### Minimum direct gaps across crystals with the rock-salt structure

Computed with WC (Elk): minimum direct gaps for 6 crystals with the rock-salt structure. Relaxation was done separately, with PBEsol. The mean atomic mass needs no calculation, just the formula.

| crystal | minimum direct gap (eV) | mean atomic mass (u) |
|---|---|---|
| BaO | 1.842 | 76.66 |
| BaS | 2.136 | 84.70 |
| MgTe | 2.265 | 75.95 |
| MgSe | 2.518 | 51.64 |
| MgS | 3.723 | 28.18 |
| MgO | 4.677 | 20.15 |

The minimum direct gap ranges from 1.842 eV for BaO to 4.677 eV for MgO. Crystals with a higher mean atomic mass mostly have a smaller minimum direct gap. Compare BaS and BaO: the mean atomic mass of BaS is higher (84.70 u against 76.66 u), while its minimum direct gap is larger (2.136 eV against 1.842 eV). Down the group, the minimum direct gap goes down step by step (MgO 4.677 eV, MgS 3.723 eV, MgSe 2.518 eV, MgTe 2.265 eV).